# Calculated net spin moment per atom and work function for a set of films with (100) faces

Gathered in the table are 11 films with (100) faces, together with their net spin moment per atom and work function as calculated with SIESTA 5.4.2 using PBEsol. The structures had been optimised beforehand with PBE, a different method from that of the present calculations.

| crystal | crystal structure | film | net moment per atom (μB) | work function (eV) |
|---|---|---|---|---|
| BaCoNiAs2(100) | I-4m2 | 6.1 Å | 0.000 | 3.170 |
| NiPt2Mo(100) | – | 9 Å, Ni at the surface | 0.009 | 4.838 |
| TiVO4(100) | I-4m2 | 5.7 Å | 0.136 | 4.694 |
| VO2(100) | P4_2/mnm | 11.5 Å | 0.329 | 5.710 |
| NbVO4(100) | Imm2 | 8.0 Å | 0.333 | 4.274 |
| NiPt(100) | C2/m | 8.7 Å | 0.570 | 5.387 |
| Ni3Pt2(100) | C2/m | 7.5 Å | 0.616 | 5.112 |
| MnMo(100) | Cmmm | 10.9 Å | 0.899 | 3.371 |
| FeNi3(100) | I4/mmm | 7.1 Å | 1.244 | 4.493 |
| Fe2Ni3(100) | C2/m | 3.6 Å | 1.599 | 4.266 |
| Fe2Ru(100) | Fmmm | 4.3 Å | 1.857 | 3.666 |

BaCoNiAs2(100) has the smallest net spin moment per atom in the table, 0.000 μB, whereas that of Fe2Ru(100), 1.857 μB, is the largest. Knowing the work function of a crystal in this set says little about its net spin moment per atom, since the two vary without any evident pattern.